### Calculated volume per atom, elastic constant C12 and elastic constant C33 of crystals of space group R-3m

The values below are volume per atom, elastic constant C12 and elastic constant C33 of 19 crystals of space group R-3m, computed with MACE-MPA-0 as implemented in MACE. Calculations like these do not tell whether every listed crystal can be made. Some have never been made and exist only on paper.

| crystal | volume per atom (Å³) | C12 (GPa) | C33 (GPa) |
|---|---|---|---|
| Ti3AlN4 | 9.350 | 131.9 | 495.85 |
| Ti2Nb2MoC5 | 10.730 | 166.6 | 490.58 |
| ZrHf2Nb2N5 | 11.487 | 193.0 | 384.67 |
| Zr2Hf3N5 | 11.895 | 172.0 | 392.68 |
| Mn2GaCo4Sn | 12.656 | 107.1 | 335.02 |
| Fe2Ni2Pt | 12.718 | 131.9 | 296.14 |
| Fe4Pd | 12.745 | 126.4 | 275.36 |
| Co3Ru2Si10 | 13.824 | 143.6 | 247.77 |
| CoRuSi4 | 14.043 | 142.5 | 218.64 |
| YSb5O12 | 14.186 | 60.3 | 143.19 |
| FeRuSi4 | 14.189 | 143.6 | 180.78 |
| Al2Cu3Ag3 | 14.861 | 81.6 | 192.20 |
| AuAsO2 | 15.121 | 60.3 | 181.07 |
| NbW4 | 16.427 | 249.9 | 489.78 |
| LaCdPO | 20.392 | 70.9 | 159.29 |
| In4AsP3 | 21.667 | 52.2 | 107.50 |
| SrZnS2 | 21.727 | 80.4 | 106.23 |
| ZnPb6S7 | 25.521 | 97.7 | 80.43 |
| CsTe2Se6 | 36.037 | 12.0 | 45.44 |

Of all entries, CsTe2Se6 has the largest volume per atom, 36.037 Å³, and Ti3AlN4 the smallest, 9.350 Å³. Most crystals with a larger volume per atom show a lower elastic constant C33, although the pattern is not strict. The tendency does not hold for NbW4 and Co3Ru2Si10. With 16.427 Å³ against 13.824 Å³, NbW4 leads in volume per atom, while its elastic constant C33 of 489.78 GPa is higher than the 247.77 GPa of Co3Ru2Si10. A mean volume per atom of 10.911 Å³ holds for the 3 crystals that contain nitrogen, and a mean of 17.303 Å³ for all others.